## Summary of band gap and density for crystals of space group P-3m1 that contain selenium

Calculations with PBEsol in SIESTA gave the band gap and density listed here for 7 crystals of space group P-3m1 that contain selenium.

```
crystal	band gap (eV)	density (g/cm³)
Hg3Te2Se	0.0	9.93
Cd2SnSe3	0.0	6.68
MgPb2SeS2	0.4	6.64
Ge3Te2Se	0.2	6.19
Y2SeO2	2.1	5.67
Y2Se3	1.0	5.28
Sr2CaSe3	2.2	4.41
```

On the whole, the density fell as the band gap rose, though not in every case. A counterexample was MgPb2SeS2 compared with Ge3Te2Se. Its band gap of 0.4 eV exceeded the 0.2 eV of Ge3Te2Se, but its density of 6.64 g/cm³ was higher than the 6.19 g/cm³ of Ge3Te2Se. For density, the extremes were Hg3Te2Se at 9.93 g/cm³ and Sr2CaSe3 at 4.41 g/cm³.